The 10 crystals of space group P3m1 in the table below are compared by their density, degree of spin polarisation near the Fermi level, net spin moment per atom and lattice parameter a, which were computed with the unnamed plane-wave code at the rVV10 level.

| crystal | density (g/cm³) | degree of spin polarisation (%) | net moment per atom (μB) | a (Å) |
|---|---|---|---|---|
| Cd2FeBr5Cl | 4.852 | 100.0 | 0.444 | 3.9226 |
| Mg2FeBr5Cl | 3.904 | 100.0 | 0.444 | 3.7973 |
| FeNi2Br5Cl | 4.771 | 100.0 | 0.889 | 3.6839 |
| Ti2CrSe2S4 | 4.022 | 59.2 | 0.237 | 3.4698 |
| Ti2VSe2S4 | 3.989 | 46.1 | 0.114 | 3.4416 |
| TiSi3SnC3 | 4.358 | 39.8 | 0.038 | 3.1221 |
| ReWTe2Se2 | 9.022 | 37.9 | 0.114 | 3.5067 |
| In3Co2Au3 | 10.182 | 29.6 | 0.368 | 3.9222 |
| HfCuGe2O5 | 5.766 | 16.9 | 0.015 | 3.2205 |
| Re2TeSe2S | 8.874 | 16.6 | 0.072 | 3.3817 |

The net spin moment per atom and the lattice parameter a appear to be linked, since a larger net spin moment per atom generally comes with a larger lattice parameter a in this set. An example that breaks the trend is FeNi2Br5Cl, whose net spin moment per atom of 0.889 μB is larger than the 0.368 μB of In3Co2Au3, but whose lattice parameter a of 3.6839 Å is smaller than the 3.9222 Å of In3Co2Au3. At 0.889 μB, the net spin moment per atom of FeNi2Br5Cl is the largest in the table, whereas HfCuGe2O5 has the smallest net spin moment per atom, with 0.015 μB.